Below are the ionisation energy and minimum direct gap of 8 single layers. They come from r2SCAN+rVV10 calculations in the unnamed code.

```
crystal   ionisation energy (eV)  minimum direct gap (eV)
MgCl2                      8.641                      7.0
ZnCl2                      8.165                      5.4
BN                         6.040                      5.4
BP                         5.266                      1.1
SiSbTe3                    5.128                      1.6
BAs                        5.103                      1.0
BSb                        4.672                      0.4
CoAuH4O4                   3.291                      1.1
```

The largest minimum direct gap in the table belongs to MgCl2 (7.0 eV). The smallest minimum direct gap belongs to BSb (0.4 eV). In most cases, a larger minimum direct gap goes with a higher ionisation energy. An exception is CoAuH4O4. Its minimum direct gap of 1.1 eV is larger than the 1.0 eV of BAs. Its ionisation energy of 3.291 eV is lower than the 5.103 eV of BAs.